# Table of density of states near the Fermi level and lattice parameter c for crystals of the WC type

Below are 7 crystals of the WC type with their density of states near the Fermi level and lattice parameter c. The values come from r2SCAN calculations run in the unnamed plane-wave code.

| crystal | DOS within 0.2 eV of the Fermi level (states/eV per atom) | c (Å) |
|---|---|---|
| TiC | 0.2 | 2.69 |
| HfS | 0.1 | 3.43 |
| LiPd | 0.3 | 4.13 |
| NbRu | 1.1 | 4.39 |
| RuW | 0.8 | 4.45 |
| AuIr | 1.0 | 4.77 |
| ZrHf | 0.8 | 5.10 |

At one end of the density of states near the Fermi level column stands NbRu with 1.1 states/eV per atom. At the other end stands HfS with 0.1 states/eV per atom. In most pairs of crystals, the one with the higher density of states near the Fermi level also has the larger lattice parameter c. NbRu and ZrHf go against this. Although NbRu has the higher density of states near the Fermi level of the two (1.1 states/eV per atom and 0.8 states/eV per atom), its lattice parameter c of 4.39 Å is smaller than the 5.10 Å of ZrHf.